### Calculated band gaps of crystals with the antifluorite structure

Using GPAW 26.7.0 with PBE+D3(BJ), the band gaps were calculated for 6 crystals with the antifluorite structure, and the table below gives the values. Relaxed structures were taken from a prior step with PBEsol. The mean atomic mass in the table is not a result of the calculations but follows from the formula. Calculations with PBE+D3(BJ) usually underestimate band gaps relative to measured ones.

| crystal | mean atomic mass (u) | band gap (eV) |
|---|---|---|
| Li2S | 15.31 | 4.367 |
| Mg2Sn | 55.77 | 0.000 |
| Li2Se | 30.95 | 3.525 |
| Mg2Si | 25.56 | 0.158 |
| In2Au | 142.20 | 0.000 |
| Be2Ge | 30.22 | 0.000 |

A tendency can be seen for the band gap to be smaller in crystals whose mean atomic mass is higher. Li2Se and Mg2Si run against this tendency: the mean atomic mass of Li2Se is higher (30.95 u against 25.56 u), yet its band gap is larger (3.525 eV against 0.158 eV).